These 12 films with (111) faces are listed with their density of states near the Fermi level, net spin moment per atom and work function, which we calculated with PBE in GPAW 26.7.0.

| crystal | crystal structure | film | DOS within 0.2 eV of the Fermi level (states/eV per atom) | net moment per atom (μB) | work function (eV) |
|---|---|---|---|---|---|
| TaNi2Cu3(111) | – | 13 Å, Ta at the surface | 0.867 | 0.1 | 3.93 |
| CeB6(111) | Pm-3m | 9.5 Å | 0.799 | 0.1 | 4.00 |
| Co2Ir4P3(111) | – | 10 Å, Co at the surface | 0.846 | 0.2 | 4.22 |
| Fe2Au(111) | – | 7 Å, Fe at the surface | 1.446 | 2.0 | 4.40 |
| Fe4Ni(111) | – | 8 Å, Ni at the surface | 0.978 | 2.2 | 4.42 |
| GaFe3(111) | Cu3Au type | 4.2 Å | 1.146 | 1.9 | 4.77 |
| Fe3Pt(111) | Cu3Au type | 8.6 Å | 1.206 | 2.2 | 4.82 |
| Fe3Ni(111) | Cu3Au type | 8.3 Å | 1.210 | 2.2 | 4.83 |
| Co(111) | Fd-3m | 5.6 Å | 1.332 | 1.8 | 4.99 |
| CoPd3(111) | Cu3Au type | 4.5 Å | 1.508 | 0.8 | 5.10 |
| CoRu(111) | – | 8 Å, Ru at the surface | 1.675 | 0.7 | 5.20 |
| Fe3Pt2Os3(111) | – | 9 Å, Os at the surface | 1.071 | 0.9 | 5.45 |

The density of states near the Fermi level spans from CeB6(111), at 0.799 states/eV per atom, to CoRu(111), at 1.675 states/eV per atom. Crystals with a larger work function tend to have a higher density of states near the Fermi level as well, though not in every case. Fe3Pt2Os3(111) breaks this: its work function is larger than that of Fe2Au(111), 5.45 eV against 4.40 eV, yet its density of states near the Fermi level is lower, 1.071 states/eV per atom against 1.446 states/eV per atom. The 4 crystals that contain cobalt have a mean density of states near the Fermi level of 1.340 states/eV per atom. For the others it is 1.090 states/eV per atom.